The table below lists the density and heat capacity at 300 K of 10 crystals of space group I-4 that contain oxygen, calculated with PET-OMAD-S in UPET 0.3.1.

| crystal | density (g/cm³) | isobaric heat capacity at 300 K (J/(K·mol of atoms)) |
|---|---|---|
| BNO4 | 3.0 | 12.6 |
| BPO4 | 2.7 | 13.4 |
| BAsO4 | 3.6 | 15.1 |
| AlPO4 | 2.1 | 15.6 |
| SiGeO4 | 2.9 | 16.5 |
| CdSO4 | 3.2 | 16.9 |
| SrCaW2O8 | 6.3 | 19.4 |
| Sr2WMoO8 | 5.6 | 19.5 |
| SrW2PbO8 | 7.5 | 19.8 |
| SrMo2PbO8 | 5.8 | 19.9 |

The highest density in the table belongs to SrW2PbO8 (7.5 g/cm³), whereas the lowest density is found for AlPO4 (2.1 g/cm³). The density and the heat capacity at 300 K show a broad tendency to go together. Crystals with a higher density mostly also have a higher heat capacity at 300 K. The trend does not hold for all pairs. The density of BNO4 is higher than that of AlPO4 (3.0 g/cm³ against 2.1 g/cm³), but its heat capacity at 300 K is lower (12.6 J/(K·mol of atoms) against 15.6 J/(K·mol of atoms)).